## Crystals of space group Pm: computed formation energies

For 15 crystals of space group Pm, the formation energies given here come from r2SCAN+D3(BJ) calculations run in GPAW. Mean atomic masses are taken from the formulas, not from the calculations.

| crystal | mean atomic mass (u) | formation energy (eV/atom) |
|---|---|---|
| Al5Ga3Te3Se3S2 | 64.24 | -0.67 |
| Pt4Te3Se4S | 125.92 | -0.42 |
| ReW3Te6Se2 | 138.44 | -0.19 |
| Ti4Te5Se3 | 88.87 | -1.00 |
| TaNbW2Se4S4 | 90.47 | -0.96 |
| NbW3Te4S4 | 106.92 | -0.52 |
| WMo3Te7Se | 120.32 | -0.29 |
| W4As4I3Br | 124.64 | 0.10 |
| TiPt3Se7S | 101.50 | -0.64 |
| YTaSe2S4 | 69.50 | -1.17 |
| HfSnSe3S | 94.36 | -1.02 |
| W3MoTe2SeS5 | 95.16 | -0.74 |
| W3MoTe3SeS4 | 103.12 | -0.63 |
| Sb8Te5SeS6 | 94.17 | -0.24 |
| W2Te3S | 130.42 | -0.28 |

The formation energy of W4As4I3Br, 0.10 eV/atom, is the highest formation energy listed, while that of YTaSe2S4, -1.17 eV/atom, is the lowest formation energy. A higher mean atomic mass generally goes with a higher formation energy across these crystals.

Compare NbW3Te4S4 with Sb8Te5SeS6: the mean atomic mass is 106.92 u against 94.17 u, while the formation energy is -0.52 eV/atom against -0.24 eV/atom, so the formation energy of NbW3Te4S4 is lower despite its higher mean atomic mass. The mean formation energy is -0.66 eV/atom for the 12 crystals that contain selenium and -0.23 eV/atom for all others. Pt4Te3Se4S and W4As4I3Br have nearly the same mean atomic mass (125.92 u and 124.64 u) but clearly different formation energies (-0.42 eV/atom and 0.10 eV/atom).